## Data on density of states near the Fermi level and formation energy for crystals of space group R-3m

This table contains calculated density of states near the Fermi level and formation energy for 16 crystals of space group R-3m. Method: PBE. Program: VASP 6.6.1. The mean atomic mass derives from the composition alone and was not part of the calculations.

```
crystal     DOS within 0.2 eV of the Fermi level (states/eV per atom)  formation energy (eV/atom)  mean atomic mass (u)
Zr2PN                                                           0.281                       −1.45                    57
TiAl4Co                                                         0.808                       −0.03                    36
Au4C3                                                           0.471                        1.59                   118
Lu4MgZnPd2                                                      0.533                       −0.55                   125
Cu3Au3Sn2                                                       0.267                        0.03                   127
Nb3Mo2N5                                                        0.608                       −0.62                    54
Mo2N                                                            0.585                       −0.26                    69
CaSm                                                            4.053                        0.02                    95
HfTiH4                                                          0.384                       −0.47                    38
Hf2W2C3                                                         0.483                       −0.26                   109
Ni4CuAuSn2                                                      0.541                       −0.12                    92
Mn2GaAg4Si                                                      0.334                        0.18                    80
Al7Cu                                                           0.373                       −0.04                    32
InAlSb2                                                         0.608                        0.02                    96
Ag2SeS                                                          0.553                        0.03                    82
AlCo                                                            0.883                       −0.25                    43
```

Between mean atomic mass and density of states near the Fermi level there is no evident correlation here. CaSm and InAlSb2 have nearly the same mean atomic mass (95 u and 96 u), but their density of states near the Fermi level differs clearly: 4.053 states/eV per atom and 0.608 states/eV per atom. Of all entries, CaSm has the highest density of states near the Fermi level, 4.053 states/eV per atom, and Cu3Au3Sn2 the lowest density of states near the Fermi level, 0.267 states/eV per atom.